# Films that contain tellurium: mean nearest-neighbour distance, work function and density of states near the Fermi level

Calculations with VASP at the PBE level have now been completed for 18 films that contain tellurium, and the table gives their mean nearest-neighbour distance, work function and density of states near the Fermi level.

| crystal | crystal structure | film | mean nearest-neighbour distance (Å) | work function (eV) | DOS within 0.2 eV of the Fermi level (states/eV per atom) |
|---|---|---|---|---|---|
| LaY2Te3(001) | – | 10 Å, Y at the surface | 3.08 | 3.1 | 0.525 |
| CuBiTeO(100) | P4/nmm | 4.1 Å | 2.29 | 3.8 | 0.139 |
| HfSiTe(100) | P4/nmm | 9.1 Å | 2.71 | 4.2 | 0.560 |
| NiPdTe4(010) | C2/m | 4.0 Å | 2.50 | 4.3 | 0.662 |
| CrGeTe2(10-10) | – | 11 Å, Te at the surface | 2.83 | 4.4 | 0.349 |
| CrTeC(100) | Pmn2_1 | 5.1 Å | 1.99 | 4.5 | 0.372 |
| NiTe2(11-20) | CdI2 type | 9.7 Å | 2.51 | 4.6 | 0.572 |
| TeSe(010) | – | 9 Å, Se at the surface | 2.61 | 4.7 | 0.548 |
| HfWTe8(100) | P422 | 13.2 Å | 2.86 | 4.7 | 0.568 |
| CoTe2(010) | – | 9 Å, Te at the surface | 2.51 | 4.7 | 0.755 |
| PdTeSe(010) | P2_1/c | 12.8 Å | 2.60 | 4.8 | 0.631 |
| PdPtTe2(11-20) | R3m | 6.0 Å | 2.62 | 4.8 | 0.616 |
| ZrWTe8(100) | P422 | 19.8 Å | 2.87 | 4.8 | 0.550 |
| Pt3Te2Se4(010) | C2/m | 7.7 Å | 2.51 | 4.8 | 0.505 |
| PtTe2(10-10) | CdI2 type | 14.0 Å | 2.68 | 4.9 | 0.388 |
| Co3Te4Se2(010) | – | 9 Å, Se at the surface | 2.47 | 5.0 | 0.762 |
| Li2GaPTe(110) | P4/mmm | 5.1 Å | 2.56 | 5.0 | 0.529 |
| Pd3Te4Cl2(10-10) | – | 11 Å, Cl at the surface | 2.62 | 5.9 | 0.329 |

Here, density of states near the Fermi level seems unrelated to mean nearest-neighbour distance. Ranked by density of states near the Fermi level, Co3Te4Se2(010) stands at the top with 0.762 states/eV per atom and CuBiTeO(100) at the bottom with 0.139 states/eV per atom.